This table covers Poisson's ratio, elastic constant C12, transverse speed of sound and elastic constant C33 for 10 crystals that contain thorium. The numbers come from calculations. They were run in the unnamed plane-wave code with r2SCAN.

| crystal | Poisson's ratio | C12 (GPa) | transverse speed of sound (km/s) | C33 (GPa) |
|---|---|---|---|---|
| ThPd2Ge2 (I4/mmm) | 0.34 | 96 | 2.173 | 200 |
| ThRb2F6 (P-62m) | 0.31 | 37 | 1.927 | 125 |
| ThSbTe (P4/nmm) | 0.29 | 63 | 2.018 | 122 |
| ThIn4C4 (I4/m) | 0.32 | 104 | 2.465 | 301 |
| ThAl8Ni4 (I4/mmm) | 0.23 | 64 | 3.905 | 262 |
| ThInTe (P4/nmm) | 0.28 | 72 | 2.021 | 91 |
| ThK2F6 (P-62m) | 0.31 | 38 | 2.107 | 136 |
| ThNa2F6 (P-62m) | 0.32 | 47 | 2.131 | 159 |
| ThBrN (P4/nmm) | 0.19 | 48 | 1.882 | 14 |
| Th2GaH4 (I4/mcm) | 0.23 | 56 | 2.655 | 215 |

A higher transverse speed of sound mostly goes with a higher elastic constant C33. The link is not strict. Not every pair fits. ThInTe has the higher transverse speed of sound, 2.021 km/s compared with 1.927 km/s for ThRb2F6. Its elastic constant C33, 91 GPa, is lower than the 125 GPa of ThRb2F6.